## Crystals of four elements: Fermi velocity and volume per atom

For 8 crystals of four elements, the table gives the Fermi velocity and volume per atom as PBE calculations in Quantum ESPRESSO 7.5 yield them.

| crystal | mean Fermi velocity (×10⁵ m/s) | volume per atom (Å³) |
|---|---|---|
| TiNiWMo (F-43m) | 2.588 | 14.77 |
| NbWCN (P3m1) | 3.819 | 10.78 |
| VWCN (R3m) | 4.462 | 9.90 |
| TiCoNiAg (P4mm) | 2.474 | 13.66 |
| AlNiCuRh (F-43m) | 3.346 | 12.69 |
| TiTaSiGe (Cm) | 4.301 | 16.06 |
| YMgScOs (F-43m) | 3.861 | 20.43 |
| AlCoNiCu (F-43m) | 2.236 | 11.72 |

At the top of the range in volume per atom stands YMgScOs with 20.43 Å³. At the bottom stands VWCN with 9.90 Å³. The volume per atom and the Fermi velocity show no clear relation in this table. A mean volume per atom of 11.82 Å³ characterizes the 3 crystals that contain tungsten, while the remaining crystals average 14.91 Å³.

The densities from PBE usually come out slightly too low, because the volumes it gives are slightly larger than measured.